# Calculated formation energy, mean nearest-neighbour distance and density for crystals of space group P6_3/mmc

Using UPET 0.3.1 at the PET-OMat-S level, we computed the formation energy, mean nearest-neighbour distance and density of 19 crystals of space group P6_3/mmc. The table collects these results.

```
crystal  formation energy (eV/atom)  mean nearest-neighbour distance (Å)  density (g/cm³)
VPbSe3                      -0.4350                               2.6941            6.912
LaN                         -1.3536                               2.4731            5.915
Nb3AlC2                     -0.5472                               2.3095            6.656
InNiAu                       0.0164                               2.7065           11.959
Zr3AlC2                     -0.7999                               2.4172            5.613
LiC                          1.9980                               1.9883            1.377
LiSe                        -0.9031                               2.6068            3.661
NaCuAs                      -0.2037                               2.6292            4.303
GaIr3                       -0.0363                               2.7173           18.344
InNiCu                       0.0279                               2.5651            8.988
TaPbS2                      -0.8706                               2.6114            8.427
InNiAg                       0.1409                               2.6939            9.209
NaSb                         0.3117                               3.0010            3.216
TiPd3                       -0.6516                               2.7735           10.093
InCu2                        0.0853                               2.6096            8.707
CuSn3                        0.1524                               2.7741            6.953
CsZrCl3                     -1.8705                               2.8710            3.556
V2AlC                       -0.5507                               2.1987            4.866
MgGaAu2                     -0.4297                               2.7359           10.857
```

The formation energy is highest for LiC, at 1.9980 eV/atom, and lowest for CsZrCl3, at -1.8705 eV/atom. Sorting the crystals by formation energy does not bring any order into the density. Consider InNiCu 0.0279 eV/atom, InNiAg 0.1409 eV/atom, InNiAu 0.0164 eV/atom. Only one element changes, down a group, and the formation energy goes up at some steps and down at others.